What this table holds is the band gap and ionisation energy of 9 films with (010) faces that contain oxygen. None of it is measured: every value comes from PBEsol calculations run in GPAW 26.7.0. The starting point is a set of structures relaxed with PBE, a different method from the one behind these results.

<table>
<tr><th>crystal</th><th>crystal structure</th><th>film</th><th>band gap (eV)</th><th>ionisation energy (eV)</th></tr>
<tr><td>MgV2O6(010)</td><td>C2/m</td><td>6.9 Å</td><td>2.735</td><td>7.55</td></tr>
<tr><td>MgTi2O5(010)</td><td>Cmcm</td><td>9.8 Å</td><td>2.476</td><td>7.63</td></tr>
<tr><td>Ta2O5(010)</td><td>Pmmn</td><td>6.6 Å</td><td>1.620</td><td>5.67</td></tr>
<tr><td>SiO2(010)</td><td>Pna2_1</td><td>14.3 Å</td><td>3.785</td><td>8.10</td></tr>
<tr><td>TeO2(010)</td><td>P2_12_12_1</td><td>7.7 Å</td><td>2.853</td><td>5.39</td></tr>
<tr><td>ZrO2(010)</td><td>–</td><td>8 Å, Zr at the surface</td><td>2.233</td><td>3.82</td></tr>
<tr><td>GeO2(010)</td><td>Pbcn</td><td>10.8 Å</td><td>1.247</td><td>7.76</td></tr>
<tr><td>GeSnO4(010)</td><td>Cmmm</td><td>10.0 Å</td><td>0.790</td><td>7.23</td></tr>
<tr><td>ZrHfO4(010)</td><td>Pmmn</td><td>5.4 Å</td><td>2.567</td><td>4.92</td></tr>
</table>

If you try to line up the band gaps against the ionisation energies, no clear pattern comes out for these crystals. SiO2(010) comes out with the highest ionisation energy in the table, 8.10 eV, while ZrO2(010) has the lowest, 3.82 eV.